r2SCAN calculations in the unnamed plane-wave code supply the c-axis Drude plasma energy and formation energy for the 15 crystals that contain titanium of this table.

| crystal | structure | c-axis Drude plasma energy (eV) | formation energy (eV/atom) |
|---|---|---|---|
| TiAl2Mo | I4/mmm | 6.0 | -0.37 |
| Ti2AlAg | P3m1 | 0.9 | -0.10 |
| Ti2Mo2SiGe | P4mm | 3.0 | -0.48 |
| Ti2CN | R3m | 4.3 | -1.05 |
| HfTiGe | P4/nmm | 2.1 | -0.44 |
| TiAl2Ag | P3m1 | 3.4 | -0.03 |
| TiH2 | rutile | 2.2 | -0.34 |
| TiTaGe2 | R-3m | 4.2 | -0.27 |
| TiTaCu2 | P-6m2 | 4.8 | 0.23 |
| TiRuGe | P4/nmm | 3.0 | -0.59 |
| TiAl2Cu | P-6m2 | 1.8 | -0.26 |
| TiNbC2 | P4/mmm | 6.1 | -0.90 |
| Ti2VCN2 | I4mm | 3.1 | -1.42 |
| TiCu2 | P6/mmm | 6.2 | -0.11 |
| Hf2TiSi3 | P-3m1 | 2.9 | -0.55 |

TiCu2 has the highest c-axis Drude plasma energy in the table (6.2 eV). The lowest belongs to Ti2AlAg (0.9 eV). Sorting the table by formation energy leaves the c-axis Drude plasma energy without a clear pattern.